### The formation energy and band gap of selected crystals of space group P1 that contain tin, as calculated

For 19 crystals of space group P1 that contain tin, we report the formation energy and band gap as obtained from calculations with PBEsol, run in VASP 6.6.1. Unlike the other columns, the mean atomic mass is not calculated in these runs. It is derived from the formula alone.

```
crystal,formation energy (eV/atom),band gap (eV),mean atomic mass (u)
SiGe2SnO8,-1.89,3.330,35
Mg4Si2GeSnO12,-2.48,2.828,27
ScInSiSnO7,-2.40,2.825,38
Si6Ge3Sn3N16,-0.58,2.566,35
Li4GeSn3N4O4,-1.07,1.837,36
GeSnTeS3,-0.24,1.267,69
Sn4Se7S,-0.27,1.052,88
Na4ZrSnSe6,-0.98,0.638,65
Sn4P4IBr3,-0.16,0.355,80
Cd2GeSnAsP3,-0.08,0.345,73
Si8GeSn3,0.08,0.245,54
GeSn3Se3S5,-0.34,0.154,69
La2AuPt3Si3Sn,-0.91,0.000,126
Cu2Au3Sn,-0.04,0.000,139
Si4Ge4Sn3Pb,0.13,0.000,81
Si3Sn3C4,0.57,0.000,49
Be2SiSnSb3As,0.03,0.000,76
Si3Ge2Sn2PbC4,0.62,0.000,60
GeSnTe3S,-0.08,0.000,101
```

- Across the table, crystals with a larger band gap tend to have a lower formation energy, although the trend is not strict.
- One departure from this trend is Cd2GeSnAsP3: its band gap of 0.345 eV is larger than that of La2AuPt3Si3Sn (0.000 eV), yet its formation energy, -0.08 eV/atom, is higher than the -0.91 eV/atom of La2AuPt3Si3Sn.
- Splitting the table into the 4 crystals that contain oxygen and all others gives mean band gaps of 2.705 eV and 0.441 eV, respectively.

Band gaps calculated with PBEsol are usually smaller than measured ones.